Crystals that contain strontium: calculated density and mean nearest-neighbour distance

For 8 crystals that contain strontium, the table shows the density and mean nearest-neighbour distance. These were obtained from PET-OMat-S calculations in UPET. The mean atomic mass depends only on the formula, not on the calculations.

| crystal | structure | mean atomic mass (u) | density (g/cm³) | mean nearest-neighbour distance (Å) |
|---|---|---|---|---|
| SrIr2 | cubic Laves | 157.35 | 13.5 | 2.8982 |
| Sr2TaAlO6 | C2/m | 47.92 | 6.6 | 2.1062 |
| SrSnO3 | I4/mcm | 50.87 | 6.1 | 2.1885 |
| RbSrLaTeO6 | F-43m | 53.56 | 5.5 | 2.2168 |
| Sr2TiMoO6 | I4/m | 41.51 | 5.4 | 2.1114 |
| SrCoSeO2 | P4/mmm | 51.50 | 5.2 | 2.2959 |
| SrTiO3 | P6_3/mmc | 36.70 | 4.8 | 2.1021 |
| SrLa2TiO6 | R32 | 50.93 | 4.8 | 2.1041 |

In most cases, a higher mean atomic mass goes with a larger mean nearest-neighbour distance. The tendency fails for SrLa2TiO6 and Sr2TiMoO6. Of the two, SrLa2TiO6 has the higher mean atomic mass, with 50.93 u against 41.51 u. But the mean nearest-neighbour distance of SrLa2TiO6 is smaller: 2.1041 Å against 2.1114 Å. At the top of the range in mean nearest-neighbour distance stands SrIr2, with 2.8982 Å. At the bottom stands SrTiO3, with 2.1021 Å.